For 9 crystals with the cubic perovskite structure that contain chlorine, the formation energy and band gap were computed with Quantum ESPRESSO 7.5 using PBE. The values are collected in the table below. As for the mean atomic mass, it follows from the formula alone and is not a product of the calculations.

```
crystal  formation energy (eV/atom)  mean atomic mass (u)  band gap (eV)
KCaCl3                       −2.249                    37           4.75
KCuCl3                       −1.123                    42           0.00
KCdCl3                       −1.446                    52           1.75
CsCaCl3                      −2.334                    56           5.34
CsCuCl3                      −1.129                    61           0.00
KHgCl3                       −1.119                    69           0.00
KPbCl3                       −1.465                    71           2.18
CsHgCl3                      −1.201                    88           0.00
CsPbCl3                      −1.577                    89           2.20
```

Within this set, KHgCl3 shows the highest formation energy and CsCaCl3 the lowest. A larger band gap generally goes along with a lower formation energy in this table.